# Computed formation energy, lattice parameter a and density of crystals of space group P4mm that contain boron

I computed formation energy, lattice parameter a and density for 8 crystals of space group P4mm that contain boron with PBEsol, using VASP 6.6.1. The results are in the table.

| crystal | formation energy (eV/atom) | a (Å) | density (g/cm³) |
|---|---|---|---|
| CaZrPt6B | −0.8500 | 3.99 | 15.4 |
| CaZrPd6B | −0.6718 | 3.99 | 9.3 |
| CaZrNi6B | −0.3199 | 3.73 | 7.3 |
| SmB5C | −0.3409 | 4.13 | 5.4 |
| ScCoBC | −0.3129 | 3.39 | 5.0 |
| ScFeBC | −0.2433 | 3.35 | 4.8 |
| ScMnBC | −0.2058 | 3.34 | 4.8 |
| YSc4BN6 | −1.3830 | 3.22 | 4.4 |

Crystals with a larger lattice parameter a mostly have a higher density too. One exception: SmB5C has a larger lattice parameter a than CaZrPt6B, 4.13 Å against 3.99 Å, but its density is lower, 5.4 g/cm³ against 15.4 g/cm³. Whether each of these crystals can be made is open. Calculations of this kind do not answer it, and some crystals are purely theoretical.